Each row of the table is one of 10 point defects in crystals that contain arsenic, and the columns give the maximum gap near the Fermi level and substitution energy. All values come from calculations with PBE, run in VASP.

```
crystal     crystal structure                                                              defect  max. gap near the Fermi level (eV)  substitution energy (eV)
Ga2InAsP2               I-4m2                                           S-doped, cell of 30 atoms                                 0.5                      0.34
Al6As3P2N                P31m                                          Sn-doped, cell of 36 atoms                                 0.5                      2.27
Li4Zn4As3P              P-43m                                           C-doped, cell of 48 atoms                                 0.7                      3.34
Al7As6P                  Imm2                                          Ge-doped, cell of 28 atoms                                 0.8                      1.68
BAs                  wurtzite  Se-doped, −2% biaxial strain in the (0001) plane, cell of 36 atoms                                 0.9                      1.99
Al3GaAs3P                 R3m                                          In-doped, cell of 32 atoms                                 1.2                      0.28
Al3As2P                  Imm2                                          Ge-doped, cell of 30 atoms                                 1.3                      1.97
Al4AsP3                   R3m                                          Ga-doped, cell of 32 atoms                                 1.4                      0.44
AlAs              zinc blende                                           P-doped, cell of 32 atoms                                 1.5                     −0.24
Mg2As2O7                 C2/m                                          Bi-doped, cell of 33 atoms                                 1.9                      2.79
```

Among the crystals, 7 contain phosphorus. Their mean maximum gap near the Fermi level is 0.9 eV, compared with 1.4 eV for the others. In this table, the substitution energy and the maximum gap near the Fermi level show no clear relation to each other.

The energies listed are for neutral defects. Atoms added or removed are exchanged with the pure elements.